The table below lists 11 crystals of space group P4/nmm. For each crystal it gives the lattice parameter c and mean nearest-neighbour distance. All values were calculated with LDA in ABINIT.

| crystal | c (Å) | mean nearest-neighbour distance (Å) |
|---|---|---|
| KCdBi | 8.13 | 3.1635 |
| KCdSb | 8.01 | 3.0976 |
| HfCd | 8.69 | 3.0006 |
| KCdAs | 7.72 | 2.9425 |
| KCdP | 7.56 | 2.8723 |
| HfAg | 6.39 | 2.8177 |
| HfAu | 6.18 | 2.7884 |
| PbIF | 8.70 | 2.7718 |
| LiBeSb | 6.40 | 2.5951 |
| LiBeAs | 6.05 | 2.3890 |
| LiBeP | 5.87 | 2.3021 |

There is a tendency in the table. Crystals with a larger lattice parameter c generally show a larger mean nearest-neighbour distance. It holds for most crystals, but not necessarily for all. Here is one exception. The lattice parameter c of PbIF is 8.70 Å, and that of KCdAs is 7.72 Å. So PbIF has the larger lattice parameter c. But the mean nearest-neighbour distance of PbIF is smaller: 2.7718 Å, compared with 2.9425 Å for KCdAs. Which crystal has the largest mean nearest-neighbour distance? The answer is KCdBi, with 3.1635 Å. The smallest mean nearest-neighbour distance is found for LiBeP, with 2.3021 Å. Consider KCdP 2.8723 Å, KCdAs 2.9425 Å, KCdSb 3.0976 Å, KCdBi 3.1635 Å. From one crystal to the next, one element is replaced by the next heavier one in its group. Each time, the mean nearest-neighbour distance increases.